# Formation energies of crystals that contain tungsten

The following table gives the formation energies of 13 crystals that contain tungsten. The values are results of PBE+D3(BJ) calculations carried out in GPAW. The mean atomic mass is fixed by the composition and is not an outcome of the calculations.

```
crystal     structure  formation energy (eV/atom)  mean atomic mass (u)
W3SnTe2Se6         Pm                      −0.207                 116.6
NbWTe4             Cm                      −0.262                 131.2
ReWSe4             Cm                      −0.340                 114.3
WSnTeS3         P-6m2                      −0.444                  87.7
WTeS             P3m1                      −0.457                 114.5
NbW3Te2Se6         Pm                      −0.507                 114.5
W3MoSe7S         P3m1                      −0.639                 102.7
Hf2W2TeSe7       P3m1                      −0.746                 117.1
WSeS            P-3m1                      −0.754                  98.3
ReW2MoS8        P-6m2                      −0.832                  75.5
W3MoSe2S6          Cm                      −0.880                  83.1
ZrTaW2S8         Pmm2                      −1.089                  74.7
Zr2WMoS8         P3m1                      −1.155                  59.9
```

Of the crystals in the table, W3SnTe2Se6 has the highest formation energy, at −0.207 eV/atom, and Zr2WMoS8 the lowest, at −1.155 eV/atom. On the whole, the formation energy is higher where the mean atomic mass is higher. Hf2W2TeSe7 and ReWSe4 do not fit the pattern. With 117.1 u, Hf2W2TeSe7 has a higher mean atomic mass than ReWSe4 with 114.3 u, yet the formation energy of Hf2W2TeSe7 (−0.746 eV/atom) is lower than that of ReWSe4 (−0.340 eV/atom). For W3SnTe2Se6 and Hf2W2TeSe7 the mean atomic mass is nearly equal (116.6 u, 117.1 u), while the formation energy differs markedly (−0.207 eV/atom, −0.746 eV/atom).